### Crystals of space group P3m1: calculated shear modulus and volume per atom

Using UPET 0.3.1 at the PET-MAD-S 1.6+D3(BJ) level, we have calculated the shear modulus and volume per atom of 10 crystals of space group P3m1. The results are collected in the table below.

| crystal | shear modulus (GPa) | volume per atom (Å³) |
|---|---|---|
| ZnSiN2 | 106 | 10.315 |
| GeC | 151 | 11.805 |
| SiPbC2 | 84 | 14.075 |
| Hf4SeS7 | 23 | 22.700 |
| Mg2BrCl3 | 16 | 23.119 |
| AlGa4InAs6 | 37 | 23.399 |
| Ga8Se7S | 20 | 23.981 |
| Al8Se7S | 23 | 24.488 |
| Ga2InSbAs2 | 30 | 26.211 |
| Ga3In5Se6S2 | 17 | 26.739 |

- On the whole, the data show an inverse tendency, with a lower shear modulus mostly found alongside a larger volume per atom.
- One exception is Ga2InSbAs2 relative to Mg2BrCl3. The volume per atom is 26.211 Å³ for Ga2InSbAs2 and 23.119 Å³ for Mg2BrCl3, but the shear modulus of Ga2InSbAs2, 30 GPa, is higher than the 16 GPa of Mg2BrCl3.
- A further exception is found for AlGa4InAs6 and Hf4SeS7: AlGa4InAs6 has the larger volume per atom of the two (23.399 Å³ against 22.700 Å³), yet its shear modulus (37 GPa) is higher than that of Hf4SeS7 (23 GPa).
- The mean shear modulus is 21 GPa for the 4 crystals that contain sulfur and 71 GPa for all others.
- Of the crystals considered, GeC has the highest shear modulus, at 151 GPa, whereas Mg2BrCl3 has the lowest, at 16 GPa.